For 7 films with (11-20) faces, we worked out the electron affinity, band gap and ionisation energy. The method was PBE, and the program was CP2K. The table shows the values. Before these calculations, the structures had been relaxed with a different method, LDA.

```
crystal             crystal structure    film  electron affinity (eV)  band gap (eV)  ionisation energy (eV)
GaInSb2(11-20)                   P3m1   6.6 Å                   4.397           0.48                    4.88
MgSnTeS(11-20)                    R3m  14.2 Å                   3.486           0.97                    4.45
Al2AsP(11-20)                    P3m1   9.8 Å                   3.985           1.69                    5.68
Al2Ga3As2P3(11-20)                R3m   3.9 Å                   3.836           1.87                    5.71
Cd5Te4S(11-20)                    R3m   4.5 Å                   2.803           2.26                    5.06
ScZnAlO4(11-20)                   R3m   8.0 Å                   2.518           3.24                    5.76
Li5Br2Cl3(11-20)                 R-3m   5.4 Å                   1.916           4.23                    6.14
```

There is a trend in the table. Crystals with a larger band gap tend to have a higher ionisation energy. MgSnTeS(11-20) and GaInSb2(11-20) go against this trend. The band gap of MgSnTeS(11-20) is larger (0.97 eV against 0.48 eV). But its ionisation energy is lower (4.45 eV against 4.88 eV).